**Crystals that contain oxygen: minimum direct gap and effective electron mass**

The table lists the minimum direct gap and effective electron mass of 9 crystals that contain oxygen. All values were calculated with PBE in SIESTA 5.4.2. Relaxation of the structures was done separately, with PBEsol.

| crystal | structure | minimum direct gap (eV) | electron mass (mₑ) |
|---|---|---|---|
| LaNbPb2O6 | Fm-3m | 1.7 | 0.3 |
| ZrSnPb2O6 | I4mm | 2.7 | 0.3 |
| La4GaAgO8 | C2/m | 1.6 | 0.5 |
| Ba2TiPbO6 | Amm2 | 1.1 | 0.6 |
| BaSrTi2O6 | I4mm | 1.8 | 0.6 |
| Ca2LaNbO6 | Fm-3m | 3.0 | 0.7 |
| LaScO3 | I4/mcm | 3.3 | 0.8 |
| ZrO2 | P2_1/c | 3.6 | 1.4 |
| NaTaNbAgO6 | R3 | 2.8 | 2.0 |

On the whole, the minimum direct gap and the effective electron mass rise together, though not in every case. ZrSnPb2O6 and Ba2TiPbO6 run the other way. The minimum direct gap of ZrSnPb2O6, at 2.7 eV, is larger than the 1.1 eV of Ba2TiPbO6, yet the effective electron mass of ZrSnPb2O6 is smaller, at 0.3 mₑ against 0.6 mₑ. In the table, 3 crystals contain lead. Their mean effective electron mass is 0.4 mₑ, compared with 1.0 mₑ for the rest. These calculations do not show whether all of these crystals can be made. Some of them exist only on paper.